# Table of electron affinity and minimum direct gap: films that contain aluminium

I computed the electron affinity and minimum direct gap for 13 films that contain aluminium with PBE0@PBE, using GPAW 26.7.0, and collect the results in the following table. The geometries come from a prior relaxation with r2SCAN.

| crystal | crystal structure | film | electron affinity (eV) | minimum direct gap (eV) |
|---|---|---|---|---|
| Al2GaInN4(100) | I-4 | 11.3 Å | 3.86 | 2.276 |
| Al3As2P(010) | Imm2 | 11.9 Å | 3.76 | 2.912 |
| Al2SiGeO7(010) | Cm | 3.9 Å | 3.69 | 3.764 |
| AlGa4InN6(010) | Cm | 14.7 Å | 3.60 | 3.579 |
| AlIn2AsP2(010) | Cm | 8.2 Å | 3.34 | 2.833 |
| Ga3AlAs4(11-20) | P3m1 | 8.0 Å | 3.22 | 2.999 |
| InAlSb2(11-20) | P3m1 | 4.5 Å | 3.16 | 2.733 |
| Ga3AlN4(010) | Cm | 7.9 Å | 3.06 | 3.905 |
| Al2GaAs3(11-20) | P3m1 | 4.0 Å | 3.05 | 3.368 |
| Al2GaInSbAs3(010) | Cm | 4.2 Å | 3.03 | 3.067 |
| Al2O3(11-20) | R3m | 10.6 Å | 2.46 | 6.054 |
| AlN(110) | zinc blende | 9.3 Å | 2.33 | 4.919 |
| Li5AlO4(010) | Pmmn | 9.6 Å | 1.16 | 5.363 |

I find the largest minimum direct gap for Al2O3(11-20) (6.054 eV) and the smallest for Al2GaInN4(100) (2.276 eV). The electron affinity and the minimum direct gap tend to move in opposite directions: where the electron affinity is larger, the minimum direct gap is mostly smaller. The tendency does not hold for Al2SiGeO7(010) and InAlSb2(11-20): although the electron affinity of Al2SiGeO7(010) (3.69 eV) is larger than that of InAlSb2(11-20) (3.16 eV), the minimum direct gap of Al2SiGeO7(010) (3.764 eV) is larger than that of InAlSb2(11-20) (2.733 eV). Averaged over the 3 crystals that contain oxygen, the minimum direct gap is 5.060 eV. The remaining crystals average 3.259 eV.